Maximum atomic spin moment and mean nearest-neighbour distance across crystals of three elements

We ran PBEsol in GPAW 26.7.0 on 14 crystals of three elements. What came out is the maximum atomic spin moment and mean nearest-neighbour distance you see in the table.

| crystal | structure | max. spin moment of an atom (μB) | mean nearest-neighbour distance (Å) |
|---|---|---|---|
| NiMo6Se8 | R-3 | 0.155 | 2.4677 |
| ScTiCu2 | P4/mmm | 0.314 | 2.6630 |
| Fe2PbS3 | Cmcm | 0.791 | 2.3090 |
| LaVO3 | R-3c | 1.669 | 2.0653 |
| Mn3Fe3Pb2 | P-6m2 | 1.960 | 2.5040 |
| MnCu2Sn | Ama2 | 2.488 | 2.5946 |
| MgCr2O4 | spinel | 2.716 | 1.9823 |
| ZnCr2Se4 | spinel | 2.745 | 2.4556 |
| Fe5Ni2Pt3 | P4/mmm | 2.757 | 2.5488 |
| Fe5Co3Pt2 | P4/mmm | 2.912 | 2.4933 |
| MnNi2Pt | Pmm2 | 3.294 | 2.5274 |
| MnFePt2 | Pmmm | 3.323 | 2.6719 |
| MnZnS2 | Cm | 3.889 | 2.3064 |
| MnGeO3 | R-3 | 4.279 | 1.9276 |

Compare the maximum atomic spin moment with the mean nearest-neighbour distance. There's no clear pattern in this table. The mean nearest-neighbour distance runs from 1.9276 Å for MnGeO3 up to 2.6719 Å for MnFePt2. MgCr2O4 and ZnCr2Se4 have nearly equal maximum atomic spin moments, 2.716 μB and 2.745 μB. Their mean nearest-neighbour distances differ clearly, 1.9823 Å and 2.4556 Å.